**Shear modulus, density and elastic constant C33 in crystals that contain magnesium, computed values**

This table holds the shear modulus, density and elastic constant C33 of 7 crystals that contain magnesium. The numbers come from PBE+D3(BJ) calculations run in CP2K 2026.2.

| crystal | structure | shear modulus (GPa) | density (g/cm³) | C33 (GPa) |
|---|---|---|---|---|
| Mg4ZnO5 | I4/m | 113 | 4.16 | 282.8 |
| MgGeO3 | R-3 | 95 | 4.77 | 271.7 |
| MgSnO3 | R-3 | 77 | 5.41 | 215.4 |
| Mg4ZnSe5 | I4/m | 48 | 4.58 | 135.2 |
| MgAl2As2 | R-3m | 38 | 3.56 | 127.3 |
| Mg2SeS | R3m | 16 | 2.69 | 79.5 |
| MgTl2As2 | R-3m | 11 | 7.25 | 74.5 |

MgTl2As2 has the lowest shear modulus of all entries. Mg4ZnO5 has the highest shear modulus. If you sort the crystals by elastic constant C33, you get exactly the same order as by shear modulus. There is no exception. Split the table into two groups. The 3 crystals that contain oxygen have a mean shear modulus of 95 GPa. The rest have a mean of 28 GPa.